### Shear modulus and elastic constant C33, calculated for crystals of three elements

This brief covers 15 crystals of three elements. Their shear modulus and elastic constant C33 were calculated with PET-OMat-S, run in UPET.

| crystal | shear modulus (GPa) | C33 (GPa) |
|---|---|---|
| MnCoNi (P3m1) | 104 | 289 |
| Mg5TeSe4 (I-4m2) | 14 | 53 |
| GdInN2 (R-3m) | 64 | 239 |
| ScAgSe2 (P4/mmm) | 21 | 125 |
| EuSnN2 (P3m1) | 19 | 106 |
| Co3Cu2Pt2 (I4/mmm) | 81 | 224 |
| In3Bi2P (P3m1) | 16 | 69 |
| Cr4AlN3 (P6_3/mmc) | 82 | 322 |
| TiAl2Ag (I-4m2) | 38 | 119 |
| NbAlCu2 (P4/mmm) | 64 | 183 |
| CsCu4As3 (P4/mmm) | 17 | 46 |
| Ca2Hg3Ge (R-3m) | 14 | 65 |
| TiVSi (P4/nmm) | 52 | 336 |
| HgCdSe2 (P3m1) | 15 | 72 |
| NbAlC2 (P4/mmm) | 167 | 429 |

NbAlC2 has the highest elastic constant C33 (429 GPa), while CsCu4As3 has the lowest elastic constant C33 (46 GPa). On the whole, the elastic constant C33 rises with the shear modulus. Co3Cu2Pt2 and TiVSi run against this: Co3Cu2Pt2 has the higher shear modulus (81 GPa against 52 GPa), yet its elastic constant C33 is lower, 224 GPa against 336 GPa. Of the entries, 3 contain selenium. Their mean elastic constant C33 is 83 GPa, compared with 202 GPa for the others.